Listed: elastic constant C44, mean nearest-neighbour distance and elastic constant C33 of 10 crystals of space group R-3m. All values were calculated with PBEsol in VASP 6.6.1.

| crystal | C44 (GPa) | mean nearest-neighbour distance (Å) | C33 (GPa) |
|---|---|---|---|
| Rb4ZnP2 | 4.7 | 2.8939 | 39 |
| V2O3 | 20.7 | 1.7611 | 40 |
| K4ZnP2 | 5.2 | 2.8112 | 46 |
| Na3LiO2 | 1.9 | 1.9748 | 53 |
| Li4IN | 24.8 | 2.1504 | 69 |
| Sr2BrN | 28.4 | 2.7642 | 91 |
| BaTiF6 | 18.4 | 1.9847 | 115 |
| YScGa2N4 | 70.3 | 2.2067 | 385 |
| CoCuO2 | 38.3 | 1.8534 | 543 |
| TaNbC2 | 265.7 | 2.2186 | 574 |

Mean nearest-neighbour distance: maximum for Rb4ZnP2 (2.8939 Å), minimum for V2O3 (1.7611 Å). The mean nearest-neighbour distance is of no clear help in judging the elastic constant C33 for these crystals.